For 9 crystals of two elements, elastic constant C11, shear modulus, formation energy and elastic constant C33 were calculated with PET-MAD-S 1.6, using UPET 0.3.1.

<table>
<tr><th>crystal</th><th>C11 (GPa)</th><th>shear modulus (GPa)</th><th>formation energy (eV/atom)</th><th>C33 (GPa)</th></tr>
<tr><td>Ge11Pb (P3m1)</td><td>99.91</td><td>31.9</td><td>0.0899</td><td>121.39</td></tr>
<tr><td>Ti2Ta (P3m1)</td><td>194.39</td><td>38.3</td><td>0.0696</td><td>192.94</td></tr>
<tr><td>SiGe11 (P3m1)</td><td>121.38</td><td>40.5</td><td>0.0203</td><td>146.81</td></tr>
<tr><td>Nb2W3 (I4/mmm)</td><td>300.26</td><td>77.9</td><td>-0.0199</td><td>274.42</td></tr>
<tr><td>Ge3N4 (P6_3/m)</td><td>293.97</td><td>81.2</td><td>-0.1899</td><td>415.65</td></tr>
<tr><td>TaAs2 (I4/mmm)</td><td>233.58</td><td>93.1</td><td>-0.2205</td><td>254.33</td></tr>
<tr><td>Hf2Rh (I4/mcm)</td><td>184.78</td><td>28.2</td><td>-0.6151</td><td>207.14</td></tr>
<tr><td>YB2 (P6/mmm)</td><td>316.82</td><td>129.6</td><td>-0.6552</td><td>305.18</td></tr>
<tr><td>Cs2Se (P6_3/mmc)</td><td>32.95</td><td>7.5</td><td>-1.2657</td><td>24.31</td></tr>
</table>

YB2 has the highest shear modulus in the table, 129.6 GPa, and Cs2Se the lowest, 7.5 GPa. Crystals with a higher shear modulus mostly have a higher elastic constant C11 as well. An exception: TaAs2 has a higher shear modulus than Nb2W3 (93.1 GPa against 77.9 GPa), while its elastic constant C11 is lower (233.58 GPa against 300.26 GPa).